We calculated the effective electron mass and band gap of 8 crystals of space group P-3m1 with WC, using SIESTA. The results are shown in the table below. These calculations did not relax the structures themselves. The structures had already been relaxed with PBEsol. The mean atomic mass is given for reference. It follows from the formula and is not something the calculations produce. Calculations like these cannot show whether all of the crystals can be made, and some of them have so far existed only on paper.

```
crystal	mean atomic mass (u)	electron mass (mₑ)	band gap (eV)
Na4PdPtC4	44.15	0.2	0.54
K4PdPtC4	50.59	0.3	1.22
LaScIn2O6	50.95	0.3	1.86
Rb4PdPtC4	69.14	0.4	1.40
Sr3Hf2SnO9	58.84	0.4	4.20
Cs4PdPtC4	88.12	0.4	1.47
LaIn2SbO6	58.63	0.6	0.79
LaIn2PO6	49.55	1.3	0.79
```

The band gap and the mean atomic mass tend to go together here. In most cases, a crystal whose band gap is larger also has a mean atomic mass that is higher, although there can be exceptions. We can see an exception when we compare LaScIn2O6 with Rb4PdPtC4. LaScIn2O6 has the larger band gap (1.86 eV against 1.40 eV), and yet its mean atomic mass of 50.95 u is lower than the 69.14 u of Rb4PdPtC4. Consider the series Na4PdPtC4 0.54 eV, K4PdPtC4 1.22 eV, Rb4PdPtC4 1.40 eV, Cs4PdPtC4 1.47 eV. Only one element changes here, each time to the next one down the same group, and the band gap goes up at each step.